The table lists 8 point defects in crystals that contain magnesium with their distance to the site's neighbours and change in volume per atom. All values come from MACE-MPA-0 calculations run in MACE.

| crystal | crystal structure | defect | mean distance to neighbours (Å) | change in volume (%) |
|---|---|---|---|---|
| MgI2O6 | P2_1 | 4.17% F | 2.089 | 0.99 |
| Lu2MgS4 | spinel | Ga-doped, cell of 28 atoms | 2.423 | -0.76 |
| MgZn3Te4 | Pmm2 | Cd-doped, cell of 32 atoms | 2.845 | 1.32 |
| MgZn4O5 | I-4m2 | 10% Cl | 2.406 | 5.50 |
| MgCd3O4 | Amm2 | La-doped, cell of 32 atoms | 2.299 | 3.89 |
| MgSnB2O6 | R-3 | 12.5% Si | 1.651 | 0.95 |
| Mg6ZnCrO8 | P4/mmm | P-doped, cell of 32 atoms | 2.307 | 5.42 |
| MgSnAsP | I2_12_12_1 | Te-doped, cell of 32 atoms | 2.843 | 1.12 |

Now compare the change in volume per atom with the distance to the site's neighbours. In this table there is no clear relation between them. Group the crystals. The 5 that contain oxygen have a mean distance to the site's neighbours of 2.150 Å. The remaining ones have a mean of 2.704 Å. In the table, Cd-doped MgZn3Te4 has the largest distance to the site's neighbours. That value is 2.845 Å. At the other end sits MgSnB2O6 with 12.5% Si, with 1.651 Å.